## Crystals that contain zirconium and their minimum direct gap and formation energy

For 9 crystals that contain zirconium, minimum direct gap and formation energy were calculated with GPAW 26.7.0 at the PBEsol level, and the results are collected below. Mean atomic masses were taken from the formulas, not from the calculations.

| crystal | structure | minimum direct gap (eV) | formation energy (eV/atom) | mean atomic mass (u) |
|---|---|---|---|---|
| ZrGe2O6 | C222 | 4.150 | -2.1217 | 36.94 |
| Zr3Si3N8 | C2 | 1.522 | -1.2357 | 33.57 |
| MgZrAl2O6 | P4/mmm | 2.635 | -2.7239 | 26.55 |
| CsRbZrI6 | F-43m | 1.645 | -1.4611 | 119.00 |
| Zr2HfGeO8 | C222 | 3.709 | -3.0130 | 46.80 |
| Zr3HfS8 | Pmm2 | 0.829 | -1.4113 | 59.05 |
| Zr3HfSe8 | Pmm2 | 0.348 | -1.0897 | 90.33 |
| ZrSi2N4 | P2_1/m | 1.884 | -1.1746 | 29.06 |
| BaZr2PbO6 | Amm2 | 3.735 | -2.9551 | 62.30 |

As a rule, a larger minimum direct gap goes along with a lower formation energy in this table. For ZrGe2O6 and Zr2HfGeO8, things go the other way: ZrGe2O6 leads in minimum direct gap with 4.150 eV against 3.709 eV, but its formation energy is higher, at -2.1217 eV/atom compared with -3.0130 eV/atom. In the comparison of ZrSi2N4 with Zr3HfS8, we found a further exception. Here ZrSi2N4 has the larger minimum direct gap (1.884 eV versus 0.829 eV for Zr3HfS8), and still its formation energy is higher (-1.1746 eV/atom versus -1.4113 eV/atom). The highest formation energy in the table belongs to Zr3HfSe8, at -1.0897 eV/atom, and the lowest to Zr2HfGeO8, at -3.0130 eV/atom.